Crystals of space group Pbcn: lattice parameter b and mean nearest-neighbour distance

The values below are calculated, not measured. They give the lattice parameter b and mean nearest-neighbour distance of 10 crystals of space group Pbcn, from SevenNet-l3i5 runs in SevenNet 0.13.0.

| crystal | b (Å) | mean nearest-neighbour distance (Å) |
|---|---|---|
| Ta2C | 6.30 | 2.1753 |
| In2O3 | 5.59 | 2.1717 |
| Mo2C | 6.08 | 2.1082 |
| ZrO2 | 5.93 | 2.1032 |
| SnO2 | 5.83 | 2.0656 |
| HfO2 | 5.79 | 2.0460 |
| Ga2O3 | 5.07 | 1.9652 |
| MgH2 | 5.46 | 1.9205 |
| GeO2 | 5.40 | 1.8925 |
| TiO2 | 5.59 | 1.8776 |

Crystals with a larger lattice parameter b mostly have a larger mean nearest-neighbour distance as well. There are exceptions. Compare TiO2 and Ga2O3: lattice parameter b 5.59 Å and 5.07 Å, mean nearest-neighbour distance 1.8776 Å and 1.9652 Å. Here the crystal with the larger lattice parameter b has the smaller mean nearest-neighbour distance, against the trend. SnO2 and In2O3 also break the trend. The lattice parameter b of SnO2 is larger, at 5.83 Å against 5.59 Å. But the mean nearest-neighbour distance of SnO2 is smaller, at 2.0656 Å against 2.1717 Å. The mean nearest-neighbour distance shows no steady trend along TiO2 1.8776 Å, ZrO2 2.1032 Å, HfO2 2.0460 Å, even though only one element changes down a group.